### Crystals of space group Immm that contain germanium, with calculated band gaps

Listed below are 10 crystals of space group Immm that contain germanium with their band gaps, as calculated with PBEsol in FLEUR MaX-R8.1. The geometries used here came from an earlier relaxation with r2SCAN. The mean atomic mass listed for each crystal followed from its formula and was not computed.

```
crystal      mean atomic mass (u)  band gap (eV)
Ge2PbTe3                      123           0.47
Ge2PbSe3                       98           0.00
SiGeSn2O8                      39           1.50
TiVGe2                         61           0.00
Pd2Pt4Si2Ge                   125           0.00
Hf2GeO6                        58           0.78
Si2GeSnO8                      31           2.55
TiSi2GeO8                      25           1.59
Ti2SiGeO8                      27           1.14
Ge2PbS3                        75           0.00
```

Divided into the 5 crystals that contain oxygen and the remaining ones, the table gave mean values of band gap of 1.51 eV and 0.09 eV. The crystals with the higher mean atomic mass generally had the smaller band gap. An exception was Ge2PbTe3: its mean atomic mass of 123 u was higher than the 61 u of TiVGe2, yet its band gap, 0.47 eV, was larger than that of TiVGe2, 0.00 eV.